# Films that contain caesium: band gap and ionisation energy

In this section we compare 13 films that contain caesium. With r2SCAN in VASP 6.6.1, we calculate their band gap and ionisation energy, which the table lists.

```
crystal            crystal structure                    film  band gap (eV)  ionisation energy (eV)
CsSbF6(11-20)                    R-3                   7.6 Å           6.38                   10.02
Cs2NaInCl6(110)                Fm-3m                  14.8 Å           3.50                    7.17
CsCaBr3(10-10)              P6_3/mmc                   6.7 Å           5.06                    6.42
CsCl(001)                  rock salt                   7.1 Å           5.38                    6.03
Cs2PdI6(100)                  I4/mmm                   4.4 Å           1.13                    5.98
CsK2I3(001)                        –  12 Å, K at the surface           4.18                    5.93
Cs2Te3(110)                   Cmc2_1                  20.6 Å           0.93                    4.12
Cs2Se(001)                      Pnma                  10.7 Å           2.02                    2.81
Cs3K2AgSb2(11-20)               R-3m                   9.3 Å           0.49                    2.56
CsNa2Bi(110)                 Heusler                  11.5 Å           0.44                    2.36
CsO(010)                        Immm                  12.7 Å           1.63                    2.36
Cs4CdAsP(11-20)                  R3m                  12.4 Å           0.71                    2.24
CsRbO2(100)                     Imm2                   8.4 Å           1.42                    1.96
```

Of all the crystals here, CsSbF6(11-20) shows the largest band gap, at 6.38 eV, while CsNa2Bi(110) shows the smallest band gap, at 0.44 eV. Crystals with a higher ionisation energy tend to have a larger band gap as well. Cs3K2AgSb2(11-20) does not follow this trend. Its ionisation energy is higher than that of CsRbO2(100) (2.56 eV against 1.96 eV), but its band gap is smaller (0.49 eV against 1.42 eV). Cs2PdI6(100) and Cs2Se(001) also break the trend. The ionisation energy of Cs2PdI6(100) is higher (5.98 eV versus 2.81 eV), yet Cs2PdI6(100) has a smaller band gap, 1.13 eV against 2.02 eV. With an ionisation energy of 6.03 eV for CsCl(001) and 5.98 eV for Cs2PdI6(100), the two crystals are almost equal in this respect, yet the band gap is 5.38 eV for CsCl(001) and 1.13 eV for Cs2PdI6(100).